The table below lists the mean nearest-neighbour distances of 13 crystals of space group Pm-3n, which we calculate with PET-OMAD-S in UPET. The mean atomic mass is given by the formula and is not a calculated result.

```
crystal  mean atomic mass (u)  mean nearest-neighbour distance (Å)
Ta3Pb                     188                               2.7299
Nb3Tl                     121                               2.7178
Ta3Sn                     165                               2.7041
Ta3Ge                     154                               2.6319
PtW3                      187                               2.5667
Ga3Pt                     101                               2.5645
V3Pb                       90                               2.5527
AlW3                      145                               2.5511
Ti3Ir                      84                               2.5506
OsMo3                     120                               2.5438
V3Al                       45                               2.4459
Cr3Ir                      87                               2.3634
V3Co                       53                               2.3616
```

The mean nearest-neighbour distance is largest for Ta3Pb, at 2.7299 Å, and smallest for V3Co, at 2.3616 Å. The table shows a general tendency for the mean atomic mass to increase along with the mean nearest-neighbour distance, although not in every case. Nb3Tl and PtW3 go against this tendency: Nb3Tl has the larger mean nearest-neighbour distance (2.7178 Å against 2.5667 Å), yet its mean atomic mass is lower (121 u against 187 u). The same happens for Ga3Pt and AlW3. Here Ga3Pt has the larger mean nearest-neighbour distance of the two, 2.5645 Å against 2.5511 Å for AlW3, and yet its mean atomic mass is lower, at 101 u compared with 145 u.